**Point defects in crystals that contain scandium: maximum gap near the Fermi level and outward shift of the neighbours**

The table lists 11 point defects in crystals that contain scandium together with their maximum gap near the Fermi level and outward shift of the neighbours, as calculated with PBEsol in VASP.

| crystal | crystal structure | defect | max. gap near the Fermi level (eV) | mean outward shift of neighbours (Å) |
|---|---|---|---|---|
| YSc3In2N6 | Pmm2 | Sc-on-In antisite (site 2 of 2), cell of 24 atoms | 0.80 | -0.06 |
| Sc4Te3Se3 | C2 | Te vacancy (site 1 of 2), cell of 29 atoms | 0.63 | 0.03 |
| YSc3InN5 | Cm | Sc vacancy (site 2 of 3), cell of 29 atoms | 1.28 | 0.18 |
| ScNbPb2O6 | Amm2 | O vacancy (next to 2 Sc), cell of 29 atoms | 1.58 | 0.10 |
| Sc2InN3 | I4/mmm | In vacancy, cell of 29 atoms | 0.51 | 0.14 |
| ScAlCu2O4 | C2/m | Sc-on-Al antisite, cell of 32 atoms | 2.10 | 0.15 |
| Sc2AlIn2N5 | Imm2 | Sc-on-In antisite (site 2 of 2), cell of 30 atoms | 1.40 | -0.05 |
| Y3Sc2GaN6 | P3m1 | Sc-on-Y antisite (site 3 of 3), cell of 36 atoms | 0.27 | -0.07 |
| YScO3 | R3c | Sc-on-Y antisite, cell of 30 atoms | 4.28 | -0.10 |
| ScAlGaInO6 | R3 | In-on-Ga antisite, cell of 40 atoms | 3.01 | 0.11 |
| Sc4AlN5 | I4/m | N vacancy (next to 2 Al and 4 Sc), cell of 29 atoms | 0.36 | 0.08 |

- The Sc vacancy in YSc3InN5 comes out on top for outward shift of the neighbours with 0.18 Å, while the Sc-on-Y antisite in YScO3 sits at the bottom with -0.10 Å.
- Knowing the outward shift of the neighbours of a crystal in this table tells us little about its maximum gap near the Fermi level.
- The mean outward shift of the neighbours is -0.01 Å among the 4 crystals that contain yttrium and 0.08 Å among those that don't.